How films with (110) faces compare in mean nearest-neighbour distance, ionisation energy, surface energy and electron affinity

This table gathers 6 films with (110) faces and gives the mean nearest-neighbour distance, ionisation energy, surface energy and electron affinity of each, as PBEsol+D3(BJ) predicts them in SIESTA 5.4.2.

| crystal | crystal structure | film | mean nearest-neighbour distance (Å) | ionisation energy (eV) | surface energy (J/m²) | electron affinity (eV) |
|---|---|---|---|---|---|---|
| ZnO(110) | rock salt | 6.0 Å | 2.022 | 4.99 | 2.37 | 4.9 |
| HgS(110) | zinc blende | 4.2 Å | 2.474 | 5.61 | 0.48 | 4.0 |
| ZnSe(110) | zinc blende | 6.0 Å | 2.424 | 5.74 | 0.76 | 3.7 |
| MgZnO2(110) | P4/mmm | 17.0 Å | 2.104 | 4.39 | 1.56 | 2.8 |
| MgO(110) | rock salt | 6.0 Å | 2.012 | 4.44 | 2.99 | 2.5 |
| CaSO4(110) | F-43m | 6.0 Å | 1.620 | 7.47 | 0.19 | 2.1 |

Crystals with a larger mean nearest-neighbour distance mostly have a larger electron affinity as well. Compare ZnSe(110) with ZnO(110). The mean nearest-neighbour distance is larger for ZnSe(110), 2.424 Å against 2.022 Å, and still the electron affinity of ZnSe(110) is smaller: 3.7 eV against 4.9 eV.